# Data for films with (11-20) faces: minimum direct gap and electron affinity

This table contains calculated minimum direct gap and electron affinity for 14 films with (11-20) faces. Method: PBE+D4. Code: CP2K. The atomic positions and cell shapes come from an earlier relaxation with PBEsol.

```
crystal         crystal structure   film  minimum direct gap (eV)  electron affinity (eV)
BaCa2S3(11-20)              P-3m1  4.1 Å                    2.877                   1.822
Mg3Te2S(11-20)               P3m1  4.4 Å                    2.665                   3.259
AlBiO3(11-20)                 R3c  5.4 Å                    2.539                   2.008
Zn2SeS(11-20)                P3m1  7.8 Å                    2.475                   3.527
CdZnS2(11-20)                P3m1  7.9 Å                    2.247                   3.900
LiAgF2(11-20)            P6_3/mmc  4.4 Å                    2.077                   4.148
CsRbH2(11-20)                R-3m  6.4 Å                    1.978                   1.091
GaAlN2(11-20)                 R3m  7.8 Å                    1.950                   3.649
GaAl3N4(11-20)               P3m1  4.7 Å                    1.872                   3.578
CaSb2O6(11-20)              P-31m  7.9 Å                    1.587                   5.486
GaBP2(11-20)                 P3m1  3.5 Å                    1.349                   4.384
Ga2PN(11-20)                  R3m  5.3 Å                    0.776                   4.452
In2AsN(11-20)                P3m1  7.7 Å                    0.490                   4.485
InCuO2(11-20)            P6_3/mmc  5.0 Å                    0.213                   4.308
```

Crystals with a larger electron affinity tend to have a smaller minimum direct gap. The trend does not hold for CaSb2O6(11-20) relative to InCuO2(11-20): electron affinity 5.486 eV against 4.308 eV, minimum direct gap 1.587 eV against 0.213 eV. The crystal with the larger electron affinity thus has the larger minimum direct gap.

No crystal in the table exceeds CaSb2O6(11-20) in electron affinity (5.486 eV), and none falls below CsRbH2(11-20) (1.091 eV). GaBP2(11-20) and InCuO2(11-20) have almost the same electron affinity (4.384 eV and 4.308 eV) but clearly different minimum direct gap (1.349 eV and 0.213 eV).